We consider 8 crystals of space group P6_3mc. Their maximum zone-centre phonon frequency without LO shift and formation energy were computed in UPET at the PET-OMat-S level and are listed below.

\begin{tabular}{lrr}
\hline
crystal & max. phonon at Γ, no LO shift (cm⁻¹) & formation energy (eV/atom) \\
\hline
CdPbSe2 & 202 & -0.5128 \\
CaCuBi & 207 & -0.4612 \\
KHgAs & 134 & -0.2931 \\
KBeSb & 481 & -0.1302 \\
SrYMg4 & 279 & -0.0554 \\
WC & 685 & 0.3507 \\
OsBC & 842 & 0.5087 \\
AgPbN & 388 & 0.7113 \\
\hline
\end{tabular}

Of all entries, AgPbN has the highest formation energy (0.7113 eV/atom). At the other end stands CdPbSe2, with −0.5128 eV/atom. The maximum zone-centre phonon frequency without LO shift and the formation energy tend to rise together. Where the maximum zone-centre phonon frequency without LO shift is higher, the formation energy is mostly higher too. Compare WC and AgPbN. The maximum zone-centre phonon frequency without LO shift of WC is higher, at 685 cm⁻¹ against 388 cm⁻¹. Yet its formation energy is lower: 0.3507 eV/atom against 0.7113 eV/atom.